This table covers 7 crystals of two elements. Its columns give the minimum direct gap, effective electron mass and volume per atom, computed with rev-vdW-DF2 using CP2K.

\begin{tabular}{lrrr}
\hline
crystal & minimum direct gap (eV) & electron mass (mₑ) & volume per atom (Å³) \\
\hline
MgF2 (fluorite) & 6.89 & 0.495 & 10.22 \\
GeO2 (I-42d) & 3.80 & 0.478 & 15.99 \\
SiS2 (I-42d) & 3.00 & 0.447 & 21.50 \\
Rb2O (antifluorite) & 2.03 & 0.352 & 26.09 \\
B2Te5 (I4/m) & 0.99 & 0.353 & 27.04 \\
SiSe2 (C222\_1) & 1.71 & 0.910 & 28.47 \\
K3Sb (Fm-3m) & 0.69 & 0.103 & 38.09 \\
\hline
\end{tabular}

Now compare the volume per atom with the minimum direct gap. Crystals whose volume per atom is larger mostly have a smaller minimum direct gap. This is a tendency, not a strict rule. SiSe2 and B2Te5 break the pattern. The volume per atom of SiSe2 is larger: 28.47 Å³ against 27.04 Å³. But its minimum direct gap is larger: 1.71 eV against 0.99 eV.